Using PBEsol in VASP, we calculated the density and mean nearest-neighbour distance of 16 crystals of three elements, and the results are listed below. The column for mean atomic mass is taken from the formula of each crystal, not from the calculations.

| crystal | density (g/cm³) | mean atomic mass (u) | mean nearest-neighbour distance (Å) |
|---|---|---|---|
| Au2HgN (P4/mmm) | 11.5 | 152 | 2.20 |
| InPt2P (Pmn2_1) | 13.2 | 134 | 2.46 |
| Ca3La3Pb2 (R-3m) | 6.3 | 119 | 3.49 |
| TaNbMo3 (Cm) | 11.6 | 112 | 2.73 |
| Hf2CN (Pnnm) | 13.5 | 96 | 2.27 |
| HfNbN2 (Imma) | 11.4 | 75 | 2.21 |
| Ga3SbN4 (P3m1) | 6.3 | 48 | 1.98 |
| Al2GaNi2 (P3m1) | 6.0 | 48 | 2.41 |
| ScInN2 (Pmmm) | 6.6 | 47 | 2.25 |
| Al4CuRu (Cmmm) | 5.4 | 45 | 2.58 |
| KIO3 (P6_3) | 2.9 | 43 | 1.98 |
| NbBS4 (I4_1/amd) | 3.8 | 39 | 2.01 |
| Si6SnC (Cm) | 3.4 | 37 | 2.16 |
| ZrTi3C4 (Cmmm) | 5.5 | 35 | 2.17 |
| Sc5BN6 (P3m1) | 3.4 | 27 | 1.96 |
| TiSi3O8 (R3m) | 1.9 | 22 | 1.63 |

Crystals with a higher mean atomic mass tend to have a higher density as well, though there are exceptions. Counterexample: Au2HgN, mean atomic mass 152 u, density 11.5 g/cm³, against Hf2CN, mean atomic mass 96 u, density 13.5 g/cm³. The mean atomic mass is higher for Au2HgN, the density lower. Au2HgN has the heavier atoms, yet it is less dense than Hf2CN. Its atoms take up more room, 21.967 Å³ per atom compared with 11.803 Å³, and that fully accounts for the result, because density is mean atomic mass over volume per atom.